The table lists the mean nearest-neighbour distance and ionisation energy of 12 sheets that contain selenium. We calculate all values with r2SCAN+D3(BJ) in VASP.

```
crystal              form  mean nearest-neighbour distance (Å)  ionisation energy (eV)
Hf3Te2Se2S2  single layer                               2.6296                   4.950
Mo2Se3S          2 layers                               2.4633                   5.094
Hf3Te2Se3S       2 layers                               2.6649                   5.096
GeAsSe           3 layers                               2.3913                   5.855
HfSe2            4 layers                               2.6631                   5.871
ZrHf4Se10    single layer                               2.6653                   5.908
ZrHfSe4          2 layers                               2.6686                   5.915
ZrHf2Se6     single layer                               2.6677                   5.923
HfSeS            3 layers                               2.5769                   6.077
Hf4Se3S5     single layer                               2.5635                   6.256
SnSeS            3 layers                               2.6239                   6.481
Sn2SeS3      single layer                               2.5922                   6.500
```

At 6.500 eV, the ionisation energy of Sn2SeS3 is the highest ionisation energy in the table. The lowest ionisation energy belongs to Hf3Te2Se2S2, with 4.950 eV. The mean nearest-neighbour distance does not follow the ionisation energy in any clear way here.